# Crystals that contain sulfur: effective electron mass and band gap

For 9 crystals that contain sulfur, the effective electron mass and band gap given below were obtained from WC calculations carried out in FLEUR MaX-R8.1. The crystal structures used here had previously been relaxed with PBEsol. The mean atomic mass is included for reference. It is derived from the formula rather than from the calculations.

| crystal | structure | mean atomic mass (u) | electron mass (mₑ) | band gap (eV) |
|---|---|---|---|---|
| BeS | zinc blende | 20.54 | 0.358 | 2.9 |
| NaLiS | P4/nmm | 20.66 | 0.310 | 3.1 |
| Li2NbAgS4 | P-42m | 42.86 | 1.123 | 2.1 |
| KYS2 | R-3m | 48.03 | 0.548 | 2.2 |
| TaCu3S4 | P-43m | 62.48 | 1.243 | 1.9 |
| CaHfS3 | P3m1 | 62.95 | 0.846 | 1.1 |
| Ba2TeS | P4/mmm | 108.58 | 0.360 | 1.6 |
| SrPb3Se2S2 | R-3m | 116.41 | 0.176 | 0.7 |
| BaPb3Se2S2 | R-3m | 122.62 | 0.190 | 0.7 |

A higher mean atomic mass is, for most entries, accompanied by a smaller band gap. The trend does not hold for NaLiS and BeS. Although the mean atomic mass of NaLiS, 20.66 u, is higher than that of BeS, 20.54 u, the band gap of NaLiS (3.1 eV) is larger than that of BeS (2.9 eV).